**Table of band gaps for crystals that contain oxygen**

The band gaps in this table belong to 10 crystals that contain oxygen and result from calculations with WC in GPAW. You start from structures that were already relaxed with PBEsol. The mean atomic mass is not a result of the calculations. It follows directly from the formula.

| crystal | structure | band gap (eV) | mean atomic mass (u) |
|---|---|---|---|
| Sr2CuTeO6 | Fm-3m | 0.00 | 46 |
| CoPdSeO | R3m | 0.00 | 65 |
| TiO2 | P4_12_12 | 3.32 | 27 |
| BaCuSnO4 | I4mm | 0.00 | 55 |
| Li4GeO4 | Cmcm | 4.23 | 18 |
| HfO2 | rutile | 3.90 | 70 |
| CsInO2 | P6_3/mmc | 2.12 | 70 |
| LuTaO4 | P-4m2 | 2.04 | 70 |
| V3MoO8 | Immm | 0.00 | 31 |
| Sr2CoWO6 | Fm-3m | 0.00 | 51 |

The mean atomic mass goes up and down with no clear dependence on the band gap.